Values of minimum direct gaps were calculated for 9 crystals of space group P6_3/mmc using PBEsol in SIESTA and are tabulated here. Mean atomic masses are taken from the chemical formulas, not from the calculations.

```
crystal  mean atomic mass (u)  minimum direct gap (eV)
AgBiO2                  87.21                      1.6
YAuO2                   79.47                      2.7
WN2                     70.62                      1.8
InAgO2                  63.67                      0.9
LuYO3                   62.37                      3.1
MgWN2                   59.04                      1.7
BaTiO3                  46.64                      1.7
LaScO3                  46.37                      3.4
Li3As                   23.94                      1.7
```

The mean atomic mass and the minimum direct gap show no clear relation in this table. The minimum direct gap ranges from 0.9 eV for InAgO2 to 3.4 eV for LaScO3.